The table lists maximum shift of a host atom, defect formation energy and outward shift of the neighbours for 13 point defects in crystals that contain carbon, all calculated at the PBE level with GPAW.

```
crystal  crystal structure                                               defect  max. shift of a host atom (Å)  defect formation energy (eV)  mean outward shift of neighbours (Å)
Ge3C                  P3m1                          C vacancy, cell of 35 atoms                          1.535                          −0.7                                 −0.24
NbSi2C3               P3m1                  Si-on-Nb antisite, cell of 24 atoms                          0.204                          −0.3                                 −0.15
Si3C                  Fmm2                          C vacancy, cell of 31 atoms                          1.370                           0.6                                 −0.16
TaSiC2                 R3m  C vacancy (next to 3 Si and 1 Ta), cell of 27 atoms                          0.367                           1.5                                 −0.09
Si2SnC3               Imm2            C vacancy (4-fold site), cell of 29 atoms                          0.215                           1.8                                  0.01
TaSi3C4               P3m1                         Ta vacancy, cell of 31 atoms                          0.181                           3.4                                  0.07
NaLiC2                  C2            C vacancy (site 3 of 3), cell of 23 atoms                          0.643                           3.5                                 −0.21
Si6GeC5               P31m     Ge-on-C antisite (site 1 of 2), cell of 36 atoms                          0.328                           3.8                                  0.29
Si3GeC4               P3m1            C vacancy (site 4 of 4), cell of 31 atoms                          0.119                           3.9                                  0.00
Al4C3                 R-3m           Al vacancy (1-fold site), cell of 48 atoms                          0.181                           3.9                                  0.11
Si5SnC6                 Cm            C vacancy (site 5 of 6), cell of 23 atoms                          0.158                           4.1                                  0.02
SiSnC2                P3m1           Sn vacancy (site 1 of 2), cell of 31 atoms                          0.164                           4.8                                  0.08
Si4SnC5               P3m1           Si vacancy (site 1 of 4), cell of 29 atoms                          0.403                           6.8                                  0.35
```

At 6.8 eV, the defect formation energy of the Si vacancy in Si4SnC5 is the highest in the set, while the C vacancy in Ge3C sits at the bottom with −0.7 eV. Sorting by defect formation energy puts the crystals roughly, but not strictly, in order of rising outward shift of the neighbours.

Compare the C vacancy in NaLiC2 with the C vacancy in TaSiC2. The defect formation energy of the C vacancy in NaLiC2 is 3.5 eV, that of the C vacancy in TaSiC2 1.5 eV, and yet the outward shift of the neighbours of the C vacancy in NaLiC2 (−0.21 Å) is smaller than that of the C vacancy in TaSiC2 (−0.09 Å). The 4 crystals that contain tin have a mean defect formation energy of 4.4 eV. The others average 2.2 eV.

Defect energies are for neutral defects, with atoms exchanged with the pure elements.